# Fermi velocity and maximum zone-centre phonon frequency without LO shift for a set of crystals of space group P4/mmm that contain boron

For 8 crystals of space group P4/mmm that contain boron, the Fermi velocity and maximum zone-centre phonon frequency without LO shift were calculated with PBEsol, using VASP 6.6.1. The values are collected below.

| crystal | mean Fermi velocity (×10⁵ m/s) | max. phonon at Γ, no LO shift (cm⁻¹) |
|---|---|---|
| ScBN2 | 4.8 | 719.80 |
| TaNbB2 | 5.6 | 605.51 |
| ZrVB2 | 6.1 | 720.57 |
| ZrHfB2 | 6.6 | 556.90 |
| Zr2BC | 6.8 | 559.48 |
| TiTaB2 | 7.0 | 634.24 |
| ZrTaB2 | 7.7 | 638.62 |
| HfTaB2 | 7.8 | 646.02 |

Knowing the Fermi velocity of a crystal in this set says little about its maximum zone-centre phonon frequency without LO shift. Replacing one element by the next heavier one of its group raises the maximum zone-centre phonon frequency without LO shift each time: TiTaB2 634.24 cm⁻¹, ZrTaB2 638.62 cm⁻¹, HfTaB2 646.02 cm⁻¹.